The table covers 10 crystals that contain antimony. Its columns give the effective electron masses, as calculated with RPBE in GPAW 26.7.0. All structures were first relaxed with PBE. The values were then calculated on these structures. The mean atomic mass depends only on the formula. The calculations do not affect it. These calculations do not tell whether each crystal can be made. Some are known only on paper.

| crystal | mean atomic mass (u) | electron mass (mₑ) |
|---|---|---|
| Tl9Sb2AsS9 (P3m1) | 116.5 | 0.597 |
| BiSbSe3 (Cc) | 113.5 | 0.245 |
| Cs3KAg2Sb2 (Pm) | 112.1 | 0.326 |
| GaBiSb2Se6 (P1) | 99.6 | 0.552 |
| Tl3BiSbCl9 (P3m1) | 90.2 | 0.943 |
| GaSbSe3 (Cc) | 85.7 | 0.570 |
| Rb3BiSbCl9 (P3m1) | 64.7 | 1.054 |
| Ca3SbAs (Pmm2) | 63.4 | 0.790 |
| K3BiSbCl9 (P3m1) | 54.8 | 0.939 |
| Na3BiSbCl9 (P3m1) | 51.3 | 0.965 |

The table shows a tendency. The larger the effective electron mass, the lower the mean atomic mass, in most cases. Tl9Sb2AsS9 and Cs3KAg2Sb2 are an exception. Tl9Sb2AsS9 has the larger effective electron mass (0.597 mₑ against 0.326 mₑ). Yet its mean atomic mass is higher, at 116.5 u against 112.1 u. The mean effective electron mass is 0.975 mₑ for the 4 crystals that contain chlorine. It is 0.513 mₑ for the rest. The effective electron mass is almost equal for Tl3BiSbCl9 (0.943 mₑ) and K3BiSbCl9 (0.939 mₑ). The mean atomic mass is not: 90.2 u against 54.8 u. Among these crystals, the effective electron mass is largest for Rb3BiSbCl9 and smallest for BiSbSe3. The values are 1.054 mₑ and 0.245 mₑ.